## Calculated mean nearest-neighbour distance, band gap and lattice parameter c of crystals of space group P-4m2 that contain sulfur

For 6 crystals of space group P-4m2 that contain sulfur, the mean nearest-neighbour distance, band gap and lattice parameter c were calculated with RPBE, using GPAW 26.7.0. The values are collected below. The mean atomic mass needs no calculation of the crystal. It is fixed by the chemical formula.

\begin{tabular}{lrrrr}
\hline
crystal & mean atomic mass (u) & mean nearest-neighbour distance (Å) & band gap (eV) & c (Å) \\
\hline
MnHgS2 & 79.9 & 2.51 & 0.0 & 5.868 \\
CdHgS2 & 94.3 & 2.61 & 0.4 & 6.033 \\
HgPbS2 & 118.0 & 2.72 & 0.6 & 6.402 \\
MgHgS2 & 72.3 & 2.53 & 1.2 & 5.856 \\
CdZnS2 & 60.5 & 2.45 & 1.4 & 5.805 \\
ZnBeS2 & 34.6 & 2.22 & 3.2 & 5.286 \\
\hline
\end{tabular}

No crystal here has a lattice parameter c above that of HgPbS2, which is 6.402 Å, and none has one below that of ZnBeS2, which is 5.286 Å. Ranking the crystals by lattice parameter c reproduces their ranking by mean atomic mass exactly.